We calculated the elastic constant C13, Young's modulus and maximum zone-centre phonon frequency without LO shift of 11 crystals of space group P-3m1 that contain sulfur with PET-OMAD-S in UPET 0.3.1. The results are collected in the table below.

```
crystal    C13 (GPa)  Young's modulus (GPa)  max. phonon at Γ, no LO shift (cm⁻¹)
Pb3Te2S        40.18                  50.35                                163.33
Ge3Te2S        46.38                  76.89                                189.32
LiGaS2         19.64                  93.07                                363.70
Ge3SeS2        54.82                  92.46                                238.69
Nb2BiSbS4      34.49                  65.24                                410.97
Sn3Te2S        41.17                  59.90                                172.21
Ge6SeS5        56.04                  92.98                                242.38
CdPb2Te2S      38.04                  53.07                                182.22
Sn6SeS5        52.08                  65.27                                211.65
Ba2SnS3        39.93                  61.89                                235.04
Ca2MgS3        39.69                 100.81                                341.27
```

Nb2BiSbS4 has the highest maximum zone-centre phonon frequency without LO shift, 410.97 cm⁻¹. Pb3Te2S has the lowest, 163.33 cm⁻¹. In general, the maximum zone-centre phonon frequency without LO shift is higher where the Young's modulus is higher, although there are exceptions. The tendency does not hold for Ge3SeS2 and Nb2BiSbS4. For Ge3SeS2, the Young's modulus is 92.46 GPa and the maximum zone-centre phonon frequency without LO shift is 238.69 cm⁻¹. For Nb2BiSbS4, they are 65.24 GPa and 410.97 cm⁻¹. So Ge3SeS2 has the higher Young's modulus but the lower maximum zone-centre phonon frequency without LO shift.